For 10 crystals with the zinc-blende structure I calculated the minimum direct gaps with PW91, using Elk. The results are in the table. Before these runs, the structures had already been relaxed with PBEsol. Unlike the other columns, the mean atomic mass came from the formula alone.

| crystal | mean atomic mass (u) | minimum direct gap (eV) |
|---|---|---|
| HfC | 95.25 | 0.3 |
| GaAs | 72.32 | 0.4 |
| CdS | 72.23 | 1.1 |
| ZnTe | 96.49 | 1.3 |
| SiGe | 50.36 | 1.6 |
| GaP | 50.35 | 1.8 |
| AlAs | 50.95 | 1.9 |
| ZnS | 48.72 | 2.2 |
| BP | 20.89 | 3.4 |
| BeSe | 43.99 | 4.4 |

Crystals with a higher mean atomic mass mostly had a smaller minimum direct gap. ZnTe and GaAs did not fit this. The mean atomic mass of ZnTe was higher (96.49 u against 72.32 u), but its minimum direct gap was larger, 1.3 eV against 0.4 eV.